The entries of the following table give the volume per atom and band gap of 10 crystals that contain hafnium, as computed with SG4 in VASP. The column for the mean atomic mass requires no calculation, as its values are determined by the chemical formula alone.

\begin{tabular}{lrrrr}
\hline
crystal & structure & mean atomic mass (u) & volume per atom (Å³) & band gap (eV) \\
\hline
ZrHf3Si3Ge & Pm & 97.9 & 17.0 & 0.00 \\
ScHfN2 & R-3m & 62.9 & 11.2 & 0.00 \\
HfTaV2Ge2 & P4mm & 101.1 & 15.5 & 0.00 \\
HfAu7Pt & Imm2 & 194.7 & 17.0 & 0.00 \\
Hf4CN2 & I4/mmm & 107.7 & 13.2 & 0.00 \\
Zr2Hf2SeS7 & Cm & 70.2 & 22.6 & 0.21 \\
Ba2HfSe2S2 & I4/mmm & 96.5 & 27.7 & 0.47 \\
HfCdN2 & I4\_1/amd & 79.7 & 12.5 & 0.64 \\
MgHfN2 & I4\_1/amd & 57.7 & 11.0 & 0.68 \\
HfTiO4 & I-4m2 & 48.4 & 12.6 & 2.26 \\
\hline
\end{tabular}

Sorting the crystals by band gap reveals a general tendency for the mean atomic mass to be lower where the band gap is larger. Comparing Ba2HfSe2S2 with ScHfN2 shows a departure from the tendency: Ba2HfSe2S2 has the larger band gap (0.47 eV versus 0.00 eV) but the higher mean atomic mass (96.5 u versus 62.9 u).